For 11 films with (11-20) faces I have put together the ionisation energy, mean nearest-neighbour distance and surface energy below. None of these numbers are measured. They come from PBEsol calculations run in VASP 6.6.1.

<table>
<tr><th>crystal</th><th>crystal structure</th><th>film</th><th>ionisation energy (eV)</th><th>mean nearest-neighbour distance (Å)</th><th>surface energy (J/m²)</th></tr>
<tr><td>CdPbTe2(11-20)</td><td>R-3m</td><td>6.6 Å</td><td>4.62</td><td>2.918</td><td>0.44</td></tr>
<tr><td>CaZnCdSb2(11-20)</td><td>P3m1</td><td>6.8 Å</td><td>4.08</td><td>2.777</td><td>0.55</td></tr>
<tr><td>NaInSe2(11-20)</td><td>R-3m</td><td>4.0 Å</td><td>5.64</td><td>2.670</td><td>0.25</td></tr>
<tr><td>AlInSbAs(11-20)</td><td>R3m</td><td>6.5 Å</td><td>4.95</td><td>2.574</td><td>0.51</td></tr>
<tr><td>Cd4HgS5(11-20)</td><td>R3m</td><td>8.3 Å</td><td>5.88</td><td>2.472</td><td>0.38</td></tr>
<tr><td>GeS(11-20)</td><td>R3m</td><td>11.3 Å</td><td>4.83</td><td>2.435</td><td>0.30</td></tr>
<tr><td>YCoO3(11-20)</td><td>R-3c</td><td>5.3 Å</td><td>4.93</td><td>1.932</td><td>1.24</td></tr>
<tr><td>MgZnO2(11-20)</td><td>R3m</td><td>8.1 Å</td><td>5.54</td><td>1.918</td><td>1.24</td></tr>
<tr><td>InCuO2(11-20)</td><td>P6_3/mmc</td><td>5.0 Å</td><td>4.65</td><td>1.881</td><td>0.98</td></tr>
<tr><td>MgGeN2(11-20)</td><td>R3m</td><td>4.8 Å</td><td>5.16</td><td>1.838</td><td>1.43</td></tr>
<tr><td>ScBN2(11-20)</td><td>P3m1</td><td>4.6 Å</td><td>3.37</td><td>1.631</td><td>-0.08</td></tr>
</table>

The mean nearest-neighbour distance is largest for CdPbTe2(11-20) (2.918 Å) and smallest for ScBN2(11-20) (1.631 Å). In this table the surface energy and the mean nearest-neighbour distance show no clear relation to each other.